The density, mean nearest-neighbour distance and Fermi velocity given here for 15 crystals that contain gold are calculated values, obtained with optB88-vdW in CP2K 2026.2.

| crystal | density (g/cm³) | mean nearest-neighbour distance (Å) | mean Fermi velocity (×10⁵ m/s) |
|---|---|---|---|
| AuF (rock salt) | 11.308 | 2.512 | 2.425 |
| NbAu2 (I4/mmm) | 15.067 | 2.864 | 3.259 |
| Sc2AgAu (Heusler) | 8.339 | 2.945 | 3.757 |
| Hf2Au (I4/mmm) | 14.996 | 2.973 | 4.795 |
| AuCl (I4/mmm) | 8.833 | 2.687 | 5.575 |
| AlAuTe2 (P-3m1) | 7.742 | 2.929 | 5.914 |
| YAu (CsCl type) | 10.268 | 3.108 | 6.121 |
| YAu2 (I4/mmm) | 12.663 | 3.000 | 6.549 |
| AuSi (NiAs type) | 10.031 | 2.662 | 8.985 |
| CaCdAu2 (Heusler) | 10.562 | 3.033 | 9.062 |
| Li2GaAu (F-43m) | 7.672 | 2.702 | 10.105 |
| InAu (CsCl type) | 11.893 | 3.047 | 11.390 |
| LiAu2 (CdI2 type) | 13.459 | 2.696 | 11.950 |
| Mg2AgAu (Heusler) | 8.028 | 2.874 | 13.381 |
| MgAu (CsCl type) | 10.222 | 2.858 | 13.422 |

In the present data, the Fermi velocity and the density are not related in any evident way.